**Calculated ionisation energy, band gap, electron affinity and surface energy of films that contain magnesium**

PBEsol calculations in VASP 6.6.1 give the ionisation energy, band gap, electron affinity and surface energy of the 13 films that contain magnesium listed here.

<table>
<tr><th>crystal</th><th>crystal structure</th><th>film</th><th>ionisation energy (eV)</th><th>band gap (eV)</th><th>electron affinity (eV)</th><th>surface energy (J/m²)</th></tr>
<tr><td>Cs2MgCdBr6(10-10)</td><td>P-3m1</td><td>13.1 Å</td><td>5.82</td><td>3.4</td><td>2.45</td><td>0.09</td></tr>
<tr><td>MgZn2HgS4(11-20)</td><td>P3m1</td><td>7.8 Å</td><td>6.10</td><td>2.0</td><td>4.12</td><td>0.39</td></tr>
<tr><td>MgHg2S3(11-20)</td><td>P3m1</td><td>6.2 Å</td><td>5.74</td><td>1.4</td><td>4.29</td><td>0.39</td></tr>
<tr><td>MgCd3Se3S(11-20)</td><td>R3m</td><td>6.4 Å</td><td>5.79</td><td>1.8</td><td>4.00</td><td>0.42</td></tr>
<tr><td>MgCdS2(11-20)</td><td>P3m1</td><td>6.1 Å</td><td>6.22</td><td>2.6</td><td>3.64</td><td>0.52</td></tr>
<tr><td>Mg3Te2S(11-20)</td><td>P-3m1</td><td>10.0 Å</td><td>4.69</td><td>0.5</td><td>4.19</td><td>0.60</td></tr>
<tr><td>MgSnAs2(110)</td><td>I-42d</td><td>8.6 Å</td><td>5.18</td><td>0.8</td><td>4.36</td><td>0.62</td></tr>
<tr><td>Sr2MgH6(10-10)</td><td>P-3m1</td><td>9.4 Å</td><td>2.77</td><td>1.5</td><td>1.24</td><td>0.74</td></tr>
<tr><td>MgZn2CdO4(11-20)</td><td>P3m1</td><td>8.3 Å</td><td>5.62</td><td>1.1</td><td>4.49</td><td>0.95</td></tr>
<tr><td>MgZn2O3(11-20)</td><td>P3m1</td><td>6.5 Å</td><td>5.73</td><td>1.8</td><td>3.92</td><td>1.17</td></tr>
<tr><td>MgTiIn2N4(11-20)</td><td>P-6m2</td><td>5.3 Å</td><td>4.50</td><td>0.2</td><td>4.26</td><td>1.51</td></tr>
<tr><td>MgZr2O5(001)</td><td>Cmcm</td><td>5.2 Å</td><td>5.48</td><td>3.5</td><td>1.97</td><td>1.69</td></tr>
<tr><td>MgSiN2(110)</td><td>I-42d</td><td>8.2 Å</td><td>5.35</td><td>2.5</td><td>2.82</td><td>2.22</td></tr>
</table>

The band gap mostly falls as the electron affinity rises: a larger electron affinity tends to mean a smaller band gap. Compare MgCdS2(11-20) with Sr2MgH6(10-10): electron affinity 3.64 eV against 1.24 eV, band gap 2.6 eV against 1.5 eV. The electron affinity of MgCdS2(11-20) is larger, and still its band gap is larger. The largest band gap in the table belongs to MgZr2O5(001), 3.5 eV, the smallest to MgTiIn2N4(11-20), 0.2 eV.